Calculated with PBEsol in VASP: static permittivity and Young's modulus of 14 crystals of space group C2/m.

```
crystal,static relative permittivity,Young's modulus (GPa)
Sc2GaIn3N6,50.88,272.11
HfTiSn2O8,28.13,253.22
Na2AlGaO4,9.52,213.59
AlGa2Cu3O6,10.12,180.45
AlInO3,9.03,174.16
In2Si2O7,9.39,167.91
Ta2CdO6,14.84,130.09
Sc2AlAg3O6,12.53,125.65
Y2C3N6,11.14,120.32
Y2InCu3O6,10.64,90.34
MgAs2O6,16.04,89.15
Na3Sc2InS6,15.79,81.85
Na3YIn2S6,15.00,73.63
Ba2Cu2O3,10.81,48.21
```

50.88 for Sc2GaIn3N6 is the highest static permittivity listed. The lowest is 9.03, for AlInO3. Across these crystals, static permittivity does not follow Young's modulus in any clear way. Split the table into the 3 crystals that contain scandium and the rest. The mean static permittivity is 26.40 in the first group and 13.15 in the second.

Calculations of this kind do not show whether all these crystals can be made. Some exist only on paper.